Table contents: change in volume per atom and distance to the site's neighbours of 11 point defects in crystals that contain magnesium, from PBE calculations performed with VASP.

| crystal | crystal structure | defect | change in volume (%) | mean distance to neighbours (Å) |
|---|---|---|---|---|
| MgCd3 | P6_3/mmc | Pb-doped, cell of 24 atoms | 2.67 | 3.23 |
| MgPb2SeS2 | Immm | Sb-doped, cell of 30 atoms | 1.45 | 2.84 |
| Mg2PCl | R3m | Te-doped, cell of 28 atoms | 3.22 | 2.82 |
| Y4MgZnSe8 | F-43m | S-doped, cell of 28 atoms | −0.87 | 2.69 |
| Mg2Hg2SeS3 | P3m1 | 25% Al | −2.19 | 2.43 |
| MgZn3CdSe5 | R3m | 20% N | −6.64 | 2.39 |
| Mg4GeSnO8 | P3m1 | Li-doped, cell of 28 atoms | 2.44 | 2.38 |
| MgAlGaO4 | Imma | Na-doped, cell of 28 atoms | 2.37 | 2.13 |
| MgZnCdO3 | P3m1 | Li-doped, cell of 24 atoms | −0.39 | 2.06 |
| MgZnO2 | P3m1 | 25% Ga | 1.70 | 2.01 |
| Mg2SnO4 | Imma | Ga-doped, cell of 28 atoms | 1.04 | 1.95 |

No correlation between distance to the site's neighbours and change in volume per atom can be identified from these values. Te-doped Mg2PCl has the largest change in volume per atom in the table (3.22 %), and MgZn3CdSe5 with 20% N has the smallest change in volume per atom (−6.64 %).